For 7 point defects in crystals that contain tin, the density of states near the Fermi level and distance to the site's neighbours were calculated with PBEsol in GPAW, and the results are collected below.

| crystal | crystal structure | defect | DOS within 0.4 eV of the Fermi level (states/eV per atom) | mean distance to neighbours (Å) |
|---|---|---|---|---|
| PtSn | NiAs type | Au-doped, cell of 32 atoms | 0.4 | 2.7876 |
| GeSn2C | R3m | In-doped, cell of 28 atoms | 0.2 | 2.3599 |
| Nb3Sn | Pm-3n | 25% Zn | 1.2 | 2.8412 |
| SiGeSn | P3m1 | 25% Ga | 0.2 | 2.4826 |
| HfSnS4 | – | 4.17% Cl, sheet | 0.1 | 2.7539 |
| RuSn2 | I4/mcm | 25% As | 0.5 | 3.1519 |
| SiGe2Sn | P3m1 | 12.5% Bi | 0.2 | 2.7183 |

Crystals with a larger distance to the site's neighbours tend to have a higher density of states near the Fermi level as well. One exception is HfSnS4 with 4.17% Cl, which has a larger distance to the site's neighbours than In-doped GeSn2C (2.7539 Å against 2.3599 Å) but a lower density of states near the Fermi level (0.1 states/eV per atom against 0.2 states/eV per atom).

The highest density of states near the Fermi level belongs to Nb3Sn with 25% Zn (1.2 states/eV per atom) and the lowest to HfSnS4 with 4.17% Cl (0.1 states/eV per atom). A mean density of states near the Fermi level of 0.2 states/eV per atom belongs to the 3 crystals that contain germanium, and one of 0.6 states/eV per atom to all the others.